**Calculated volume per atom, density and lattice parameter c for crystals of space group R-3 that contain sulfur**

For 8 crystals of space group R-3 that contain sulfur, the volume per atom, density and lattice parameter c given here come from GFN1-xTB calculations run in tblite. The formula alone fixes the mean atomic mass, so this column is not a computed result.

| crystal | volume per atom (Å³) | density (g/cm³) | c (Å) | mean atomic mass (u) |
|---|---|---|---|---|
| TlMo6S8 | 20.34 | 5.6 | 11.76 | 69.1 |
| Mo6PbS8 | 19.84 | 5.8 | 11.61 | 69.3 |
| AgMo6S8 | 19.04 | 5.5 | 11.14 | 62.7 |
| Mo6SnS8 | 18.74 | 5.6 | 11.38 | 63.4 |
| Mo6SbS8 | 18.46 | 5.7 | 11.32 | 63.6 |
| LiMo6S8 | 18.12 | 5.1 | 10.90 | 55.9 |
| InMo6S8 | 17.95 | 5.8 | 11.42 | 63.1 |
| CaMo6S8 | 17.70 | 5.5 | 11.28 | 58.2 |

The lattice parameter c ranges from 10.90 Å for LiMo6S8 to 11.76 Å for TlMo6S8. A higher mean atomic mass generally goes with a larger lattice parameter c across these crystals. Compare Mo6SbS8 with InMo6S8: the mean atomic mass is 63.6 u against 63.1 u, while the lattice parameter c is 11.32 Å against 11.42 Å, so the lattice parameter c of Mo6SbS8 is smaller despite its higher mean atomic mass.